# Calculated values: net spin moment per atom and band gap on the k-point mesh of crystals that contain mercury

For 7 crystals that contain mercury I calculated net spin moment per atom and band gap on the k-point mesh with r2SCAN. The runs were done in VASP, and the results are in the table. The input structures are PBE+U-relaxed. Gaps under 0.1 eV are given as zero. The mean atomic mass is not a calculated result. It follows directly from the formula.

```
crystal       structure  net moment per atom (μB)  mean atomic mass (u)  gap on the k-point mesh (eV)
Sr2Mn7Hg3O14       C2/m                       1.0                  53.3                          0.00
CrHgSbO4           Pnma                       0.0                  62.6                          0.00
Rb4Fe3HgF12        R-3m                       0.6                  46.9                          0.00
Ni2HgO4          spinel                       0.3                  54.6                          0.00
NiHg3O4          P6_3mc                       0.0                  90.6                          0.26
VAg5HgO6          P-31c                       0.0                  68.2                          0.38
V3MnHgO10          C2/m                       0.2                  37.9                          0.55
```

Crystals with a larger net spin moment per atom tend to have a lower mean atomic mass, though not without exceptions. The tendency breaks for Sr2Mn7Hg3O14 and V3MnHgO10. Although the net spin moment per atom of Sr2Mn7Hg3O14 (1.0 μB) is larger than that of V3MnHgO10 (0.2 μB), the mean atomic mass of Sr2Mn7Hg3O14 (53.3 u) is higher than that of V3MnHgO10 (37.9 u).

These results don't establish that all the crystals can be made. A few exist only on paper.